### Density of states near the Fermi level and work function of films with (100) faces

We worked through 10 films with (100) faces in PySCF 2.15.1, computing the density of states near the Fermi level and work function of each with LDA, and the results went into the table below. The structures we used had already been relaxed with PBE, a different method from the one used here.

| crystal | crystal structure | film | DOS within 0.2 eV of the Fermi level (states/eV per atom) | work function (eV) |
|---|---|---|---|---|
| LaGeSn(100) | I-4m2 | 6.5 Å | 0.6 | 3.4 |
| Al5Bi2Sb3(100) | – | 14 Å, Bi at the surface | 0.4 | 4.4 |
| AlSb(100) | I-4m2 | 5.5 Å | 0.3 | 4.4 |
| Al3Ag(100) | – | 10 Å, Al at the surface | 0.3 | 4.3 |
| Sn(100) | I4_1/amd | 14.8 Å | 0.6 | 4.5 |
| PdPtSi2(100) | Pmn2_1 | 7.1 Å | 0.4 | 5.0 |
| SnSb(100) | P4/mmm | 15.5 Å | 0.5 | 4.4 |
| W2Mo3(100) | C2/m | 19.4 Å | 0.7 | 4.6 |
| NbW2Si6(100) | C2/m | 11.9 Å | 0.3 | 5.0 |
| WSi2(100) | I4/mmm | 8.1 Å | 0.6 | 5.3 |

WSi2(100) stood out with the largest work function of the set, 5.3 eV, and LaGeSn(100) with the smallest work function, 3.4 eV. The work functions and densities of states near the Fermi level in the table did not line up in any clear way.